Calculated maximum atomic spin moment and gap between filled and empty levels for point defects in crystals that contain germanium

Calculations with PBE0 in VASP gave the maximum atomic spin moment and gap between filled and empty levels for 12 point defects in crystals that contain germanium, which are tabulated below. All calculations used structures previously relaxed with PBE.

```
crystal    crystal structure                                           defect  max. spin moment of an atom (μB)  gap between filled and empty levels (eV)
Ge3N4                 P6_3/m                     Ge vacancy, cell of 27 atoms                              0.64                                       2.2
Hf2SiGeO8                I-4                       Ta-doped, cell of 24 atoms                              0.77                                       2.9
GeSe2                   Fdd2                                         8.33% Sb                              0.23                                       1.7
Si2GeO6                   C2                                           25% Al                              0.25                                       0.0
Ge2N2O                Cmc2_1                      N vacancy, cell of 29 atoms                              0.20                                       1.8
GeO2                    Cmmm  25% B, +0.75% biaxial strain in the (110) plane                              0.52                                       1.4
GeSnTeS                  R3m                       Al-doped, cell of 28 atoms                              0.12                                       1.1
Hf2GeO6                 C222                                          16.7% N                              0.56                                       2.8
Si5Ge7                    Cm       Si vacancy (site 4 of 5), cell of 35 atoms                              0.00                                       0.0
Mg2GeO4                P-3m1       Mg vacancy (site 2 of 2), cell of 27 atoms                              0.30                                       0.0
Si3Ge4Sn                Pmm2       Si vacancy (site 2 of 2), cell of 31 atoms                              0.00                                       0.0
Si3Ge3N8                  C2                       Al-doped, cell of 28 atoms                              0.09                                       0.0
```

Averaged over the 5 crystals that contain silicon, the gap between filled and empty levels was 0.6 eV. The remaining crystals averaged 1.6 eV. In general, a larger maximum atomic spin moment went together with a larger gap between filled and empty levels, although not in every case. One deviation concerned Si2GeO6 with 25% Al and Al-doped GeSnTeS. Although Si2GeO6 with 25% Al had the larger maximum atomic spin moment, with 0.25 μB against 0.12 μB, its gap between filled and empty levels (0.0 eV) was smaller than that of Al-doped GeSnTeS (1.1 eV).